We calculated the maximum zone-centre phonon frequency without LO shift and Fermi velocity of 17 crystals that contain palladium with PBEsol in SIESTA, and the table summarizes the results.

| crystal | structure | max. phonon at Γ, no LO shift (cm⁻¹) | mean Fermi velocity (×10⁵ m/s) |
|---|---|---|---|
| MgPdO2 | R-3m | 461 | 1.6 |
| LiPd | WC type | 407 | 7.6 |
| CoPdSi | half-Heusler | 381 | 4.3 |
| LiGa2Pd | Heusler | 374 | 10.5 |
| PdPtSi | I-4m2 | 345 | 6.7 |
| PdPtSi | half-Heusler | 341 | 6.5 |
| Mg3Pd | Cu3Au type | 339 | 10.3 |
| Ni3Pd | Cu3Au type | 294 | 2.6 |
| MgInPd2 | Heusler | 260 | 9.8 |
| CoNiPdPt | Pmmm | 254 | 2.6 |
| MgPd | CsCl type | 247 | 6.8 |
| CuPd3 | Pmmm | 235 | 2.4 |
| PdSnSb2 | R3m | 208 | 6.9 |
| AuPd2 | CdI2 type | 201 | 2.8 |
| InPd | WC type | 198 | 7.7 |
| InAuPd | half-Heusler | 162 | 9.8 |
| InPd | CsCl type | 144 | 10.3 |

Knowing the maximum zone-centre phonon frequency without LO shift of a crystal in this table tells you little about its Fermi velocity. CoPdSi and LiGa2Pd have nearly the same maximum zone-centre phonon frequency without LO shift (381 cm⁻¹ and 374 cm⁻¹) but clearly different Fermi velocities: 4.3 ×10⁵ m/s and 10.5 ×10⁵ m/s.